# Crystals that contain oxygen: minimum direct gaps

Below you'll find the minimum direct gaps of 10 crystals that contain oxygen. Everything was calculated in GPAW at the PBEsol+SOC level. The geometries come from an earlier relaxation with PBE. The mean atomic mass is fixed by the formula alone and isn't an output of the calculations.

| crystal | minimum direct gap (eV) | mean atomic mass (u) |
|---|---|---|
| WO3 (R-3c) | 0.356 | 58 |
| Sr2SnO4 (I4/mmm) | 2.869 | 51 |
| La2TiZnO6 (R-3) | 3.071 | 49 |
| YCuO2 (R-3m) | 2.634 | 46 |
| SrZrO3 (cubic perovskite) | 3.473 | 45 |
| La2MgTiO6 (R-3) | 3.263 | 45 |
| TeO3 (R-3c) | 1.155 | 44 |
| LaAlO3 (cubic perovskite) | 3.435 | 43 |
| SrTiO3 (cubic perovskite) | 2.126 | 37 |
| SO3 (R-3c) | 1.584 | 20 |

If you try to line up mean atomic mass against minimum direct gap here, no pattern really shows up. The range of minimum direct gap runs from 0.356 eV for WO3 up to 3.473 eV for SrZrO3.